## The formation energy and electron mean free path at 300 K of crystals that contain zirconium

Calculations with r2SCAN in the unnamed plane-wave code provide the formation energy and electron mean free path at 300 K of 7 crystals that contain zirconium, which are set out in the table below.

\begin{tabular}{lrr}
\hline
crystal & formation energy (eV/atom) & electron mean free path at 300 K (nm) \\
\hline
Zr4CN3 (Pm-3m) & -1.76 & 6.0 \\
ZrHfCN (P3m1) & -1.37 & 5.5 \\
ZrHf2C3 (I4/mmm) & -1.11 & 21.7 \\
Zr2Mo3N5 (P-6m2) & -0.85 & 3.9 \\
Zr2PdSb3 (P-4m2) & -0.67 & 5.5 \\
ZrTiIrMo (F-43m) & -0.58 & 5.4 \\
ZrTaGe2 (P4/mmm) & -0.38 & 3.3 \\
\hline
\end{tabular}

The formation energy and the electron mean free path at 300 K tend to run in opposite directions here: a higher formation energy usually goes together with a shorter electron mean free path at 300 K. An exception can be seen in ZrHf2C3 compared with Zr4CN3, since ZrHf2C3 has a higher formation energy (-1.11 eV/atom as opposed to -1.76 eV/atom) but a longer electron mean free path at 300 K (21.7 nm as opposed to 6.0 nm).